Ionisation energy, minimum direct gap, surface energy and mean nearest-neighbour distance of films with (010) faces, computed values

Listed here are 8 films with (010) faces together with their ionisation energy, minimum direct gap, surface energy and mean nearest-neighbour distance, which were computed with PBEsol using the unnamed plane-wave code.

| crystal | crystal structure | film | ionisation energy (eV) | minimum direct gap (eV) | surface energy (J/m²) | mean nearest-neighbour distance (Å) |
|---|---|---|---|---|---|---|
| SiO2(010) | Pna2_1 | 7.0 Å | 8.0 | 3.660 | 2.02 | 1.58 |
| BaZnF4(010) | Cmc2_1 | 7.3 Å | 7.3 | 4.691 | 0.28 | 2.09 |
| SbPO4(010) | P2_1/m | 18.2 Å | 6.8 | 3.729 | 0.18 | 1.65 |
| Ag2S3(010) | Fdd2 | 12.3 Å | 5.3 | 1.341 | 0.21 | 2.22 |
| ZnCd3HgTe5(010) | Cm | 4.5 Å | 5.3 | 1.855 | 0.22 | 2.67 |
| Zn5TeSe2S2(010) | Imm2 | 4.0 Å | 5.2 | 1.877 | 0.34 | 2.32 |
| GaIn3As4(010) | Cm | 8.5 Å | 4.9 | 0.923 | 0.54 | 2.53 |
| Ag2Te(010) | P2_1/c | 4.4 Å | 4.2 | 0.259 | 0.35 | 2.71 |

There is a general tendency for the ionisation energy to be higher in crystals whose minimum direct gap is larger. The tendency does not hold for every pair. Zn5TeSe2S2(010) has the larger minimum direct gap (1.877 eV against 1.341 eV for Ag2S3(010)), yet its ionisation energy of 5.2 eV is lower than that of Ag2S3(010), at 5.3 eV. The 3 crystals that contain tellurium have a mean minimum direct gap of 1.330 eV, while the remaining ones average 2.869 eV. The minimum direct gap is largest for BaZnF4(010), at 4.691 eV, and smallest for Ag2Te(010), at 0.259 eV.